**Calculated density and volume per atom of crystals of two elements**

Calculations with PBE, carried out in VASP, gave the density and volume per atom of 8 crystals of two elements shown in the table. Unlike the other columns, the mean atomic mass was derived from the chemical formula rather than from the calculations.

```
crystal,structure,density (g/cm³),volume per atom (Å³),mean atomic mass (u)
K2F,P6/mmm,1.50,35.93,32
Sr2W,Pnnm,5.68,35.02,120
PbAs,P4/mmm,8.99,26.05,141
InCd2,I4/mmm,7.52,25.01,113
TiGa6,P4/mmm,6.24,17.71,67
BiC,rock salt,10.79,17.01,110
W3Mo,Pm-3n,16.43,16.36,162
Fe2Pt,CdI2 type,12.48,13.60,102
```

The volume per atom ranged from 13.60 Å³ for Fe2Pt to 35.93 Å³ for K2F. On the whole, the density and the volume per atom moved in opposite directions: crystals whose density was higher mostly had a smaller volume per atom.

Compared with TiGa6, PbAs had a higher density (8.99 g/cm³ against 6.24 g/cm³) but a larger volume per atom (26.05 Å³ against 17.71 Å³), contrary to the trend. Because density is mean atomic mass over volume per atom, the heavier atoms of PbAs (141 u on average, against 67 u for TiGa6) make it denser than TiGa6 despite its larger volume per atom.

The densities from PBE are typically slightly low, because the volumes it gives are slightly larger than measured.